Below are the band gap and effective hole mass of 11 crystals of space group Cm. None of these numbers are measured. They come from PBE+D3(BJ) calculations done in GPAW. For the structures themselves, a relaxation with PBE was done first, and these calculations start from it.

| crystal | band gap (eV) | hole mass (mₑ) |
|---|---|---|
| Ga3In3As2P4 | 0.31 | 0.08 |
| AlGa5SbP5 | 0.33 | 0.18 |
| Ga8SbP7 | 0.46 | 0.20 |
| Al8SbP7 | 0.56 | 0.33 |
| Al2Ga4As3P3 | 1.02 | 0.23 |
| MgZn3Te4 | 1.18 | 0.26 |
| MgZn3O4 | 1.27 | 0.67 |
| Al6SbAs3P2 | 1.33 | 0.29 |
| MgZn3Se4 | 1.40 | 0.33 |
| MgZn3S4 | 2.25 | 0.52 |
| Al3GaO6 | 3.55 | 4.21 |

On the whole, the band gap rises along with the effective hole mass: where the effective hole mass is larger, the band gap is usually larger too. The trend does not hold everywhere. Al8SbP7 has a larger effective hole mass than MgZn3Te4 (0.33 mₑ vs. 0.26 mₑ), and still its band gap (0.56 eV) is smaller than that of MgZn3Te4 (1.18 eV). The series MgZn3O4 0.67 mₑ, MgZn3S4 0.52 mₑ, MgZn3Se4 0.33 mₑ, MgZn3Te4 0.26 mₑ changes one element down a group, and the effective hole mass decreases each time. Al3GaO6 has the largest effective hole mass, at 4.21 mₑ, while Ga3In3As2P4 has the smallest, at 0.08 mₑ. Keep in mind that PBE+D3(BJ) usually gives band gaps smaller than measured values.